Calculations with r2SCAN in VASP gave the change in volume per atom and distance to the site's neighbours shown below for 14 boron-doped crystals.

| crystal | crystal structure | defect | change in volume (%) | mean distance to neighbours (Å) |
|---|---|---|---|---|
| ZrHfC2 | P4/mmm | B-doped, cell of 32 atoms | 0.639 | 2.38 |
| Al4C3 | R-3m | B-doped, −1.5% biaxial strain in the (0001) plane, cell of 28 atoms | 1.230 | 1.99 |
| BeF2 | P6_222 | B-doped, cell of 27 atoms | -0.225 | 1.41 |
| Si7Sn | P-4m2 | B-doped, cell of 32 atoms | -2.771 | 2.10 |
| Si2N2O | Cmc2_1 | B-doped, cell of 30 atoms | -2.449 | 1.56 |
| SnO2 | P4_2/mnm | B-doped, cell of 24 atoms | -1.048 | 2.10 |
| Si | P6_3/mmc | B-doped, cell of 36 atoms | -2.539 | 2.08 |
| SiO2 | P3_121 | B-doped, cell of 27 atoms | -3.606 | 1.46 |
| HfSiC2 | P-4m2 | B-doped, cell of 32 atoms | 0.937 | 2.15 |
| Si3C | R-3m | B-doped, cell of 32 atoms | 1.028 | 2.05 |
| SiC | wurtzite | B-doped, cell of 48 atoms | 0.996 | 1.93 |
| C | diamond | B-doped, cell of 54 atoms | 0.577 | 1.58 |
| Mo2C | Pbcn | B-doped, cell of 24 atoms | 0.569 | 2.15 |
| Si7Ge | R-3m | B-doped, cell of 32 atoms | -2.221 | 2.20 |

No clear relation between the distance to the site's neighbours and the change in volume per atom is apparent in these data. The extremes of change in volume per atom are 1.230 % for B-doped Al4C3 and -3.606 % for B-doped SiO2. The 7 crystals that contain carbon have a mean change in volume per atom of 0.854 %. The others average -2.123 %. The distance to the site's neighbours of B-doped Si, 2.08 Å, is close to that of B-doped Si3C, 2.05 Å. Their changes in volume per atom differ clearly: -2.539 % against 1.028 %.